This table holds calculated net spin moment per atom and volume per atom for 8 crystals that contain germanium. The method was PBEsol, and the program was Quantum ESPRESSO 7.5.

<table>
<tr><th>crystal</th><th>net moment per atom (μB)</th><th>volume per atom (Å³)</th></tr>
<tr><td>Cu2GeSnO6 (R3)</td><td>0.20</td><td>10.332</td></tr>
<tr><td>MgMnGe (P4/nmm)</td><td>0.64</td><td>15.765</td></tr>
<tr><td>Fe3Ni6Si2Ge (P-3m1)</td><td>0.78</td><td>11.033</td></tr>
<tr><td>FeCu2GeS4 (I-42m)</td><td>0.48</td><td>17.777</td></tr>
<tr><td>FeGe (P2_13)</td><td>0.51</td><td>12.137</td></tr>
<tr><td>Co3Ge2S2 (R-3m)</td><td>0.06</td><td>13.171</td></tr>
<tr><td>MnNiAgGe (F-43m)</td><td>1.01</td><td>13.854</td></tr>
<tr><td>VGeSn (Fdd2)</td><td>0.24</td><td>16.893</td></tr>
</table>

Of all entries, FeCu2GeS4 shows the largest volume per atom, 17.777 Å³. At the other end is Cu2GeSnO6, with 10.332 Å³. In this set, the net spin moment per atom does not follow the volume per atom.